# Calculated density of states near the Fermi level and volume per atom of crystals that contain germanium

VASP calculations with PBEsol give the density of states near the Fermi level and volume per atom listed here for 12 crystals that contain germanium. Mean atomic mass is fixed by the formula, so it is not a result of these calculations.

| crystal | DOS within 0.2 eV of the Fermi level (states/eV per atom) | volume per atom (Å³) | mean atomic mass (u) |
|---|---|---|---|
| Zn3Ag3GeSn (Pm) | 0.287 | 17.2 | 88.89 |
| Cu2GeSnP4 (I-4) | 0.481 | 19.5 | 55.29 |
| Hg2GeSnSb3P (P1) | 0.059 | 30.1 | 123.60 |
| CoNi2RuGe4 (Pm) | 0.401 | 13.4 | 70.99 |
| SiGeC (Ima2) | 0.396 | 13.5 | 37.58 |
| Ge7Sn (Cm) | 0.034 | 24.2 | 78.39 |
| CdGe2SnSb4 (Cm) | 0.402 | 29.9 | 107.93 |
| Ni3PtSiGe3 (Pm) | 0.327 | 13.6 | 77.14 |
| MgCuGeSnO6 (R3) | 0.406 | 10.5 | 37.52 |
| LaFeGe (P-62m) | 0.935 | 20.7 | 89.13 |
| Pt2Ge (P6_3/mmc) | 0.546 | 15.3 | 154.26 |
| BaNi2Ge2 (I4/mmm) | 0.628 | 19.6 | 80.00 |

Crystals with a higher mean atomic mass mostly have a larger volume per atom as well. Pt2Ge does not fit this trend. Its mean atomic mass is higher than that of Ge7Sn (154.26 u against 78.39 u), yet its volume per atom is smaller (15.3 Å³ against 24.2 Å³). 6 crystals here contain tin. Their volume per atom averages 21.9 Å³, against 16.0 Å³ for the others.